**Table of calculated longitudinal speed of sound, mean nearest-neighbour distance and transverse speed of sound for crystals that contain tin**

The longitudinal speed of sound, mean nearest-neighbour distance and transverse speed of sound reported here for 13 crystals that contain tin are calculated values. They were obtained with UPET, using PET-OMat-S.

| crystal | structure | longitudinal speed of sound (km/s) | mean nearest-neighbour distance (Å) | transverse speed of sound (km/s) |
|---|---|---|---|---|
| ZrCuSn2 | P4/nmm | 4.301 | 2.8210 | 2.30 |
| Si8Ge2SnC | Cm | 6.599 | 2.2521 | 3.85 |
| TiMnCo4Sn2 | P4/nmm | 5.562 | 2.6083 | 3.07 |
| GaCu6Sn | P-6m2 | 4.371 | 2.6082 | 2.15 |
| Sn2PbSe2S | P-3m1 | 3.543 | 2.9957 | 1.91 |
| MnNi6Sn | Fm-3m | 5.454 | 2.5793 | 2.90 |
| CoCuAgSn | Pmm2 | 3.981 | 2.6568 | 1.85 |
| Si5Sn3 | P-43m | 5.275 | 2.4918 | 3.08 |
| Sn4Te2SeS | P2/m | 3.574 | 3.0348 | 1.93 |
| HgSnSe2 | R-3m | 2.762 | 2.9614 | 0.91 |
| Ge2SnAs | Pmm2 | 3.906 | 2.8047 | 2.04 |
| Zr2HfSn3N8 | C2/m | 6.378 | 2.1395 | 3.57 |
| Si5SnC6 | Cm | 9.900 | 1.9062 | 6.22 |

Where the longitudinal speed of sound is higher, the transverse speed of sound is mostly higher too. One deviation from the trend is found when CoCuAgSn is compared with Sn4Te2SeS: with a higher longitudinal speed of sound (3.981 km/s against 3.574 km/s), CoCuAgSn nevertheless has a transverse speed of sound that is lower (1.85 km/s against 1.93 km/s). Averaged over the 3 crystals that contain silicon, the transverse speed of sound is 4.38 km/s. For the other crystals, the average is 2.26 km/s. The highest transverse speed of sound in the table is found for Si5SnC6, at 6.22 km/s, and the lowest for HgSnSe2, at 0.91 km/s.